The table lists the ionisation energy, electron affinity and minimum direct gap of 15 films that contain tin, as calculated with r2SCAN in the unnamed plane-wave code. The crystal structures had been relaxed with PBEsol before these calculations.

```
crystal            crystal structure             film  ionisation energy (eV)  electron affinity (eV)  minimum direct gap (eV)
SnO2(010)                       Pbca            4.8 Å                   8.616                     5.7                     2.94
CdSnO3(11-20)                    R-3           11.0 Å                   7.117                     5.5                     1.61
Sn3N4(0001)                   P6_3/m            6.9 Å                   5.391                     5.0                     0.38
ZnBeGeSnP4(100)                  I-4            8.1 Å                   5.149                     4.3                     1.03
CdSnSb2(11-20)                   R3m            4.6 Å                   5.103                     4.2                     0.99
GeSn(11-20)                     P3m1  4.3 Å, H-capped                   5.077                     3.3                     2.08
Sn3Te2Se(10-10)                P-3m1            7.6 Å                   4.980                     4.4                     0.72
PtSnTe4(110)                    Imma           11.4 Å                   4.980                     4.8                     0.22
SiGeSn2(11-20)                   R3m  6.4 Å, H-capped                   4.880                     3.5                     1.50
Ge4Sn2Te3Se3(010)                 Cm            6.3 Å                   4.809                     4.2                     0.83
SnPb4Se5(11-20)                 R-3m            4.3 Å                   4.791                     3.2                     1.67
Ge3Sn(11-20)                    P3m1  8.3 Å, H-capped                   4.780                     3.4                     1.53
Ge2Sn(11-20)                    P3m1  8.5 Å, H-capped                   4.606                     3.6                     1.16
GeSnSb2Te5(010)                   Cm           12.2 Å                   4.543                     4.0                     0.60
Sn2Pb3Te4Se(100)                I4mm            6.7 Å                   4.289                     4.1                     0.46
```

When the crystals are compared by ionisation energy, those with the higher values are mostly found to have a larger electron affinity too. An exception is found for GeSn(11-20) and Sn2Pb3Te4Se(100): the ionisation energy of GeSn(11-20) is higher (5.077 eV against 4.289 eV), yet its electron affinity is smaller (3.3 eV against 4.1 eV). Likewise, SnPb4Se5(11-20) is found to have a higher ionisation energy than GeSnSb2Te5(010) (4.791 eV and 4.543 eV, respectively), yet an electron affinity that is smaller (3.2 eV and 4.0 eV). The ionisation energy of GeSn(11-20), 5.077 eV, is close to that of Sn3Te2Se(10-10), 4.980 eV. The electron affinity, however, is 3.3 eV for GeSn(11-20) and 4.4 eV for Sn3Te2Se(10-10).